The table below lists the volume per atom and density of 10 crystals of space group P3m1, as calculated with optB88-vdW in CP2K. The values of mean atomic mass were taken from the formulas and are not outputs of the calculations.

```json
[
  {"crystal": "Zr2Te3Se", "mean atomic mass (u)": 107.37, "volume per atom (Å³)": 30.7, "density (g/cm³)": 5.8},
  {"crystal": "TiTeSe", "mean atomic mass (u)": 84.81, "volume per atom (Å³)": 25.7, "density (g/cm³)": 5.5},
  {"crystal": "HfSeS", "mean atomic mass (u)": 96.51, "volume per atom (Å³)": 23.9, "density (g/cm³)": 6.7},
  {"crystal": "Zr2SeS3", "mean atomic mass (u)": 59.60, "volume per atom (Å³)": 23.5, "density (g/cm³)": 4.2},
  {"crystal": "WMoTe2S2", "mean atomic mass (u)": 99.85, "volume per atom (Å³)": 22.2, "density (g/cm³)": 7.5},
  {"crystal": "Zr2MoSnS8", "mean atomic mass (u)": 54.47, "volume per atom (Å³)": 21.8, "density (g/cm³)": 4.1},
  {"crystal": "NbMoSe3S", "mean atomic mass (u)": 76.30, "volume per atom (Å³)": 21.5, "density (g/cm³)": 5.9},
  {"crystal": "ScInN2", "mean atomic mass (u)": 46.95, "volume per atom (Å³)": 15.3, "density (g/cm³)": 5.1},
  {"crystal": "ScGaN2", "mean atomic mass (u)": 35.67, "volume per atom (Å³)": 13.2, "density (g/cm³)": 4.5},
  {"crystal": "ScAlN2", "mean atomic mass (u)": 24.99, "volume per atom (Å³)": 12.5, "density (g/cm³)": 3.3}
]
```

As a rule, though not without exceptions, the crystals with the higher mean atomic mass are also those with the larger volume per atom. This does not hold for WMoTe2S2 and TiTeSe. The mean atomic mass is 99.85 u for WMoTe2S2 and 84.81 u for TiTeSe, whereas the volume per atom is 22.2 Å³ for WMoTe2S2 and 25.7 Å³ for TiTeSe, so that the volume per atom of WMoTe2S2 is smaller. Where only one element changes, moving down a group of the periodic table, the volume per atom rises at each step: ScAlN2 12.5 Å³, ScGaN2 13.2 Å³, ScInN2 15.3 Å³.